Below are the elastic constant C33 and bulk modulus of 17 crystals that contain magnesium, as calculated using SevenNet-0 in SevenNet.

```
crystal    structure  C33 (GPa)  bulk modulus (GPa)
Mg6As3P         R-3m      104.8               55.51
MgZn4CdO6       P3m1      209.3              117.96
MgScGaO4         R3m      217.0              149.03
MgCdCu2O4       P3m1      162.5              115.93
Mg4CdS5          R3m       92.0               53.48
MgCdTe2        P-4m2       46.0               36.58
Mg2ZrGeO6         R3      195.5              138.59
Mg5Cu2O7      I4/mmm      223.0              155.38
MgGeO3           R32      296.4              166.78
LiMg5O3F5        R3m      137.6               78.33
CsMgBr3         R-3m       38.3               16.05
MgPtO2          R-3m      298.1               91.63
Mg2SeS           R3m       89.6               49.37
MgHg7O8         P3m1      137.1               82.57
Mg4OF6      P4_2/nmc      148.2               81.67
Mg2GaAgS4      I-42m       68.1               53.94
Mg3Te2Se       I-4m2       51.5               38.41
```

At the top of the range for elastic constant C33 is MgPtO2, with 298.1 GPa. At the bottom is CsMgBr3, with 38.3 GPa. There is a general tendency for the elastic constant C33 to be higher where the bulk modulus is higher. Compare MgScGaO4 with MgPtO2: bulk modulus 149.03 GPa against 91.63 GPa, elastic constant C33 217.0 GPa against 298.1 GPa. Here the higher bulk modulus comes with a lower elastic constant C33, contrary to the tendency. The 10 crystals that contain oxygen have a mean elastic constant C33 of 202.5 GPa, against 70.0 GPa for the remainder.